The table below lists the maximum shift of a host atom and defect formation energy of 11 point defects in crystals that contain tin, calculated with PBE in VASP.

```
crystal       crystal structure                                              defect  max. shift of a host atom (Å)  defect formation energy (eV)
HfSn3O8                    P2/m   Hf-on-Sn antisite (site 2 of 2), cell of 24 atoms                           0.02                        −5.526
Sn2Pb3SeS4                   Cm   Sn-on-Pb antisite (site 3 of 3), cell of 30 atoms                           0.09                         0.287
Si2GeSn3N8                   Pm           N vacancy (site 3 of 8), cell of 27 atoms                           0.14                         1.887
Si3Ge5Sn2                   R3m  Si-on-Sn antisite (next to 4 Ge), cell of 30 atoms                           0.19                        −0.238
Sn4Pb2Se3S3                  Pm          Sn vacancy (site 4 of 4), cell of 23 atoms                           0.23                         1.079
Ge3SnO8                    Cmmm                    H interstitial, cell of 25 atoms                           0.29                         1.099
BaSr2Ti2SnO9               P3m1   Ti-on-Sr antisite (site 1 of 2), cell of 30 atoms                           0.47                         2.737
Si4Ge2SnC3                 P3m1           C vacancy (site 2 of 3), cell of 29 atoms                           1.29                        −0.043
Si4SnC5                   I-4m2                   Sn interstitial, cell of 51 atoms                           1.57                        10.378
Si3SnC4                   P-43m                   Sn interstitial, cell of 33 atoms                           1.76                         9.393
GaAgSn2O6                    R3                   Sn interstitial, cell of 41 atoms                           1.80                         3.472
```

The maximum shift of a host atom ranges from 0.02 Å for the Hf-on-Sn antisite in HfSn3O8 to 1.80 Å for the Sn interstitial in GaAgSn2O6. The maximum shift of a host atom and the defect formation energy tend to rise together: where the maximum shift of a host atom is larger, the defect formation energy is mostly higher too. The trend does not hold for the C vacancy in Si4Ge2SnC3 and the N vacancy in Si2GeSn3N8. Although the maximum shift of a host atom of the C vacancy in Si4Ge2SnC3 is larger, at 1.29 Å compared with 0.14 Å, its defect formation energy is lower: −0.043 eV against 1.887 eV. The trend also fails for the Si-on-Sn antisite in Si3Ge5Sn2 relative to the Sn-on-Pb antisite in Sn2Pb3SeS4. Although the maximum shift of a host atom of the Si-on-Sn antisite in Si3Ge5Sn2, at 0.19 Å, is larger than the 0.09 Å of the Sn-on-Pb antisite in Sn2Pb3SeS4, the defect formation energy of the Si-on-Sn antisite in Si3Ge5Sn2 is lower, with −0.238 eV compared with 0.287 eV. Splitting the table by whether the crystals contain carbon gives a mean maximum shift of a host atom of 1.54 Å for those 3 and 0.40 Å for the rest. The defects are neutral, and their energies refer to atoms exchanged with the pure elements.